# Table of formation energy and mean nearest-neighbour distance for crystals of space group C222

I used UPET with PET-OMat-S to calculate the formation energy and mean nearest-neighbour distance of 19 crystals of space group C222. The table collects the results.

| crystal | formation energy (eV/atom) | mean nearest-neighbour distance (Å) |
|---|---|---|
| Cr2MoPb6 | 0.628 | 3.0105 |
| Cr2MoSn6 | 0.323 | 2.9155 |
| Cr2MoGe6 | 0.058 | 2.5943 |
| AuSn8Sb | 0.008 | 2.9652 |
| AuPtGe8 | -0.001 | 2.6352 |
| ZnNiSn8 | -0.031 | 2.7568 |
| Ti2TaAl6 | -0.140 | 2.7176 |
| AlGa5Sb6 | -0.141 | 2.6916 |
| Hg5TeSe2S2 | -0.147 | 2.6791 |
| Ta2NbGe6 | -0.269 | 2.6810 |
| Na4AuPd3Pb4 | -0.284 | 2.9231 |
| Ga2InN3 | -0.289 | 2.0133 |
| Ta3Si2Ge4 | -0.291 | 2.6238 |
| Ta2CrSi6 | -0.377 | 2.5159 |
| Nb2CrSi6 | -0.420 | 2.5203 |
| ZnBeCd3Te4Se | -0.455 | 2.6122 |
| AlGa5P6 | -0.456 | 2.3823 |
| Al3As2P | -0.525 | 2.4273 |
| Ti2MoSi6 | -0.531 | 2.5441 |

Crystals with a higher formation energy mostly have a larger mean nearest-neighbour distance as well. The tendency does not hold for Cr2MoGe6 and Na4AuPd3Pb4. The formation energy of Cr2MoGe6 is higher (0.058 eV/atom against -0.284 eV/atom), but its mean nearest-neighbour distance (2.5943 Å) is smaller than that of Na4AuPd3Pb4 (2.9231 Å).